### Calculated maximum atomic spin moment and volume per atom of crystals that contain carbon

Listed: 16 crystals that contain carbon, with their maximum atomic spin moment and volume per atom from PBE calculations in VASP 6.6.1.

| crystal | structure | max. spin moment of an atom (μB) | volume per atom (Å³) |
|---|---|---|---|
| Zn5Ni4Rh4C4 | Cmmm | 0.00 | 11.4 |
| La7Co4C9 | C2/m | 0.00 | 16.9 |
| Ni6Cu3Pt3C5 | P-62m | 0.00 | 10.3 |
| Lu5Cr2B2C5 | Cmmm | 0.00 | 13.6 |
| Sc3CoRh4C2 | P4/mbm | 0.00 | 13.3 |
| MgCoC | P6_222 | 0.00 | 10.3 |
| V3Cr6Co3C2 | Imm2 | 0.01 | 10.9 |
| ZrV2Sn3C5 | P6_3/mmc | 0.44 | 16.5 |
| Fe3W3C | Fd-3m | 0.83 | 12.1 |
| V3Fe3C | Fd-3m | 1.42 | 11.1 |
| Mn4CoGeC2 | Fmm2 | 1.55 | 9.7 |
| Fe10Si6C | P-31m | 1.56 | 10.8 |
| Fe5Co8C4 | Cmmm | 2.86 | 9.7 |
| VFe10Pd12C6 | F-43m | 3.21 | 11.9 |
| Nb2MnRu5C2 | P4/mbm | 3.39 | 12.8 |
| TiMn2Ir5C2 | P4/mbm | 3.98 | 13.2 |

Average maximum atomic spin moment of the 3 crystals that contain manganese: 2.97 μB. Of the others: 0.79 μB. No clear link between maximum atomic spin moment and volume per atom is visible here. Whether each of these crystals can actually be made is not established by the calculations, and some are known only on paper.